The table lists the band gap, mean nearest-neighbour distance and ionisation energy of 8 films with (010) faces, calculated with PBE in GPAW.

```
crystal         crystal structure    film  band gap (eV)  mean nearest-neighbour distance (Å)  ionisation energy (eV)
Ga2Se3(010)                    Cc  12.0 Å            1.3                               2.4015                   5.454
ZnHg2Te3(010)                Imm2   6.9 Å            1.0                               2.7277                   5.062
AlGaInAs3(010)               Imm2  10.4 Å            0.8                               2.5131                   4.966
LiBC5(010)                   Amm2   7.6 Å            0.6                               1.4989                   5.267
Ga5InAs6(010)                  Cm  18.6 Å            0.6                               2.5005                   4.893
Al2AsP(010)                    Cm   6.0 Å            0.4                               2.3850                   5.436
SiGe2C3(010)                   Cm   6.4 Å            0.3                               1.7175                   4.691
Ge2SnN4(010)               P2_1/m   8.1 Å            0.2                               1.8636                   5.776
```

For the ionisation energy, the extremes are Ge2SnN4(010) at 5.776 eV and SiGe2C3(010) at 4.691 eV. For these crystals, the ionisation energy does not follow the mean nearest-neighbour distance in any clear way.